# The lattice parameter a and density of crystals of space group P3m1 that contain chlorine

Below are calculated values for 8 crystals of space group P3m1 that contain chlorine. The table gives the lattice parameter a and density, computed with r2SCAN+rVV10 in the unnamed plane-wave code.

| crystal | a (Å) | density (g/cm³) |
|---|---|---|
| Lu2Bi2AsCl | 3.862 | 8.621 |
| Y2Bi2NCl | 3.533 | 7.277 |
| Y2Bi2AsCl | 3.980 | 6.543 |
| Y2Bi2SbCl | 4.189 | 6.530 |
| Sc2Bi2AsCl | 3.751 | 6.500 |
| Y2Bi2PCl | 3.922 | 6.318 |
| PbCl2 | 4.385 | 5.081 |
| TiAsCl | 3.507 | 4.067 |

The density ranges from 4.067 g/cm³ for TiAsCl to 8.621 g/cm³ for Lu2Bi2AsCl. The density does not follow the lattice parameter a in any clear way here. With almost equal lattice parameters a (3.533 Å and 3.507 Å), Y2Bi2NCl and TiAsCl still differ clearly in density: 7.277 g/cm³ against 4.067 g/cm³. The series Y2Bi2NCl 7.277 g/cm³, Y2Bi2PCl 6.318 g/cm³, Y2Bi2AsCl 6.543 g/cm³, Y2Bi2SbCl 6.530 g/cm³ replaces one element by the next one down its group. The density neither rises nor falls all the way.